The following 6 crystals that contain tellurium are shown with mean nearest-neighbour distances. The calculations used MACE-MPA-0 and were run in MACE. The mean atomic mass needs no calculation. The formula alone fixes it.

| crystal | structure | mean nearest-neighbour distance (Å) | mean atomic mass (u) |
|---|---|---|---|
| Zn2Cd3Te5 | Imm2 | 2.76 | 111 |
| Mg4Te3Se | I-42m | 2.68 | 70 |
| CdPbTe2 | R-3m | 3.13 | 144 |
| Cu2SnTe3 | Cc | 2.63 | 105 |
| Pb3Te2Se | Immm | 3.18 | 159 |
| Pb5Te2Se3 | R-3m | 3.16 | 153 |

- The mean nearest-neighbour distance is largest for Pb3Te2Se (3.18 Å) and smallest for Cu2SnTe3 (2.63 Å).
- The mean nearest-neighbour distance and the mean atomic mass tend to go together. A larger mean nearest-neighbour distance usually comes with a higher mean atomic mass.
- Mg4Te3Se and Cu2SnTe3 go against this. The mean nearest-neighbour distance of Mg4Te3Se is larger, 2.68 Å against 2.63 Å. Yet its mean atomic mass is lower, 70 u against 105 u.